The following table gives surface energy and mean nearest-neighbour distance for 7 films with (11-20) faces. These are calculated values, obtained with Quantum ESPRESSO at the PBEsol level.

| crystal | crystal structure | film | surface energy (J/m²) | mean nearest-neighbour distance (Å) |
|---|---|---|---|---|
| B2PN(11-20) | R3m | 8.7 Å | 0.6 | 1.631 |
| GaP(11-20) | wurtzite | 5.7 Å | 0.8 | 2.327 |
| BaHfO2(11-20) | R3m | 5.5 Å | 0.2 | 2.066 |
| Zr2CN(11-20) | R-3m | 6.5 Å | 3.2 | 2.150 |
| In2AsP(11-20) | R-3m | 3.9 Å | 0.6 | 2.556 |
| HfNbC2(11-20) | P-6m2 | 9.6 Å | 3.7 | 2.177 |
| Ba2N(11-20) | R-3m | 3.9 Å | 0.2 | 2.479 |

For this set of crystals, knowing the mean nearest-neighbour distance gives little guide to the surface energy.